The electron affinity, ionisation energy and minimum direct gap of films that contain cadmium

The table brings together 10 films that contain cadmium and their electron affinity, ionisation energy and minimum direct gap, every figure the result of a calculation with PBE+D3(BJ), run in SIESTA 5.4.2. The crystal structures had already been relaxed with PBEsol before these calculations were made.

```
crystal	crystal structure	film	electron affinity (eV)	ionisation energy (eV)	minimum direct gap (eV)
Cd2AsBr(11-20)	P3m1	8.9 Å	4.147	5.12	0.973
MgCd4Se5(100)	I-4m2	4.3 Å	3.413	5.72	2.308
CdO(10-10)	wurtzite	12.6 Å	5.213	5.55	0.340
MgZn2CdO4(010)	Cm	6.6 Å	4.176	5.77	1.597
CdSe(10-10)	wurtzite	11.2 Å	4.344	5.73	1.389
MgCdSe2(110)	I-42d	4.2 Å	3.387	6.11	2.725
CdHg4Te4Se(11-20)	R3m	9.1 Å	3.897	4.97	1.075
Be2CdHgS4(11-20)	P3m1	9.3 Å	3.615	5.41	1.800
HgCdTe2(11-20)	P3m1	4.6 Å	2.964	5.27	2.305
ZnCdHg4Se6(010)	Cm	12.8 Å	4.686	5.47	0.785
```

CdO(10-10) has the largest electron affinity in the table, 5.213 eV, and HgCdTe2(11-20) the smallest electron affinity, 2.964 eV. On the whole, crystals with a larger electron affinity have a smaller minimum direct gap, though the rule is not strict. The trend is not without exceptions. The electron affinity of MgZn2CdO4(010) is larger than that of CdHg4Te4Se(11-20), 4.176 eV compared with 3.897 eV, but the minimum direct gap of MgZn2CdO4(010) is larger: 1.597 eV against 1.075 eV.